# Crystals of space group P-6m2: volume per atom and density

This table collects calculated volume per atom and density for 11 crystals of space group P-6m2, obtained with PBE as implemented in the unnamed code. Unlike the other columns, the mean atomic mass follows from the formula alone and was not calculated.

```
crystal,volume per atom (Å³),mean atomic mass (u),density (g/cm³)
Si2C3,9.2,18.4,3.3
BeAl3,14.8,22.5,2.5
HfB3N,15.2,45.0,4.9
WSi4,17.7,59.2,5.6
Ni2Cu,11.2,60.3,8.9
MgCd2SeS2,25.9,65.4,4.2
HfB2,20.5,66.7,5.4
W2MoC4,10.2,73.1,11.9
Al2Pt,16.8,83.0,8.2
RbCu2Os,17.8,100.7,9.4
Os3H2,9.9,114.5,19.3
```

The density ranges from 2.5 g/cm³ for BeAl3 to 19.3 g/cm³ for Os3H2. Crystals with a higher density mostly have a higher mean atomic mass as well.

Compared with MgCd2SeS2, WSi4 has the higher density (5.6 g/cm³ against 4.2 g/cm³), but its mean atomic mass, 59.2 u, is lower than the 65.4 u of MgCd2SeS2. Why is MgCd2SeS2 less dense than WSi4 despite heavier atoms? Each atom of MgCd2SeS2 takes up 25.9 Å³, against 17.7 Å³ in WSi4, and that accounts for the difference.